## Point defects in crystals that contain strontium: maximum atomic spin moment, maximum gap near the Fermi level and outward shift of the neighbours

The table lists the maximum atomic spin moment, maximum gap near the Fermi level and outward shift of the neighbours of 8 point defects in crystals that contain strontium, calculated with PBEsol in VASP 6.6.1.

| crystal | crystal structure | defect | max. spin moment of an atom (μB) | max. gap near the Fermi level (eV) | mean outward shift of neighbours (Å) |
|---|---|---|---|---|---|
| Sr2SbCl | P3m1 | Sb vacancy, cell of 35 atoms | 0.0 | 0.3 | -0.06 |
| SrTiO3 | cubic perovskite | Sr vacancy, cell of 34 atoms | 0.1 | 1.8 | 0.08 |
| BaSr4O5 | Immm | O vacancy (site 3 of 3), cell of 29 atoms | 0.0 | 2.1 | 0.09 |
| Sr2BBrN2 | R-3m | N vacancy, cell of 23 atoms | 0.1 | 2.7 | -0.16 |
| Sr3CaHF7 | Amm2 | F vacancy (site 4 of 5), cell of 23 atoms | 0.0 | 3.2 | 0.01 |
| SrO | rock salt | Sr vacancy, cell of 31 atoms | 0.2 | 3.4 | 0.19 |
| Sr3P2O8 | R-3m | Sr vacancy (6-fold site), cell of 51 atoms | 0.1 | 5.6 | 0.06 |
| SrF2 | fluorite | Sr vacancy, cell of 23 atoms | 0.2 | 7.0 | 0.17 |

A larger maximum atomic spin moment tends to accompany a larger maximum gap near the Fermi level, though not in every case. Although the Sr vacancy in SrTiO3 has a larger maximum atomic spin moment than the F vacancy in Sr3CaHF7 (0.1 μB and 0.0 μB), its maximum gap near the Fermi level of 1.8 eV is smaller than the 3.2 eV of the F vacancy in Sr3CaHF7. The Sr vacancy in SrF2 has the largest maximum gap near the Fermi level in the table, 7.0 eV. The smallest value, 0.3 eV, belongs to the Sb vacancy in Sr2SbCl.